# Table of electron affinity, ionisation energy and surface energy for films with (010) faces

Listed below are 8 films with (010) faces with their electron affinity, ionisation energy and surface energy, as obtained from PBEsol calculations in Quantum ESPRESSO.

\begin{tabular}{lrrrrr}
\hline
crystal & crystal structure & film & electron affinity (eV) & ionisation energy (eV) & surface energy (J/m²) \\
\hline
HfSnO4(010) & Cmmm & 13.6 Å & 5.57 & 7.375 & 1.2 \\
CuAsS(010) & Pnma & 3.8 Å & 4.98 & 5.037 & 0.4 \\
MgZn2CdO4(010) & Cm & 6.6 Å & 4.45 & 5.897 & 1.0 \\
Bi3SbTe5Se(010) & Cm & 6.5 Å & 4.17 & 4.865 & 0.4 \\
ZrTiO4(010) & P2/c & 11.0 Å & 3.04 & 5.816 & 1.6 \\
Ga2AsP(010) & Cm & 11.7 Å & 3.99 & 5.190 & 0.7 \\
LiBO2(010) & P2\_1/c & 10.9 Å & 1.14 & 6.444 & 0.6 \\
Ge3SnTe4(010) & Cm & 8.4 Å & 4.09 & 4.532 & 0.3 \\
\hline
\end{tabular}

The highest surface energy in the table belongs to ZrTiO4(010) (1.6 J/m²), the lowest surface energy to Ge3SnTe4(010) (0.3 J/m²). Where the surface energy is higher, the ionisation energy is mostly higher as well. An exception is ZrTiO4(010): its surface energy is higher than that of LiBO2(010) (1.6 J/m² against 0.6 J/m²), but its ionisation energy is lower (5.816 eV against 6.444 eV). Among the 4 crystals that contain oxygen, the surface energy averages 1.1 J/m². The other crystals average 0.5 J/m².